Comparing crystals that contain germanium by Poisson's ratio and estimated Vickers hardness

Here we look at 9 crystals that contain germanium. For each one, the table gives the Poisson's ratio and estimated Vickers hardness as calculated with PET-OMAD-S using UPET.

| crystal | structure | Poisson's ratio | estimated Vickers hardness (GPa) |
|---|---|---|---|
| Si7GeC8 | Pm | 0.1781 | 25.8 |
| SiGe11 | P3m1 | 0.2364 | 6.5 |
| SiGe11 | Cm | 0.2464 | 6.1 |
| Si3Ge11 | R3m | 0.2468 | 6.4 |
| GeSn5N8 | F-43m | 0.2518 | 16.2 |
| Si4Ge5Sn | Imm2 | 0.2685 | 5.8 |
| SiGe | Imm2 | 0.2823 | 5.5 |
| GeSn | zinc blende | 0.2826 | 3.8 |
| Si2GeSn3 | I-4m2 | 0.3029 | 3.8 |

A quick scan shows that the Poisson's ratio ranges from 0.1781 for Si7GeC8 up to 0.3029 for Si2GeSn3. One trend stands out: when the Poisson's ratio is higher, the estimated Vickers hardness is in most cases lower. Exceptions do occur, such as GeSn5N8 compared with SiGe11 (Cm). With 0.2518 against 0.2464, GeSn5N8 has the higher Poisson's ratio, but its estimated Vickers hardness (16.2 GPa) is higher than that of SiGe11 (Cm) (6.1 GPa). Here is another way to group the data. Taking only the 4 crystals that contain tin, the mean Poisson's ratio is 0.2765. All the others give 0.2380.